**Densities of states near the Fermi level of crystals of three elements, calculated values**

I calculated the densities of states near the Fermi level of 10 crystals of three elements with WC in ABINIT. The results are in the table. Before these calculations, the structures were relaxed with PBE, a different method. The mean atomic mass column comes from the formula, not from the calculations.

```
crystal            mean atomic mass (u)  DOS within 0.2 eV of the Fermi level (states/eV per atom)
CoRu2Sn (Heusler)                 94.95                                                       1.62
BaV2C2 (P4mm)                     52.65                                                       0.85
Nb3W2Mo (P3m1)                   123.72                                                       0.64
ZrTiSi2 (Pmm2)                    48.82                                                       0.53
Nb2SnC (P6_3/mmc)                 79.13                                                       0.45
ZrTiN2 (Pmmn)                     41.78                                                       0.33
Hf2CN (P4/mmm)                    95.75                                                       0.22
Ge2SnPb3 (P3m1)                  147.59                                                       0.20
Zr2HfC3 (I4/mmm)                  66.16                                                       0.14
BePbAs2 (R3m)                     91.51                                                       0.13
```

Of the crystals in the table, CoRu2Sn has the highest density of states near the Fermi level, 1.62 states/eV per atom, and BePbAs2 the lowest density of states near the Fermi level, 0.13 states/eV per atom. The mean atomic mass does not follow the density of states near the Fermi level in any clear way in this set.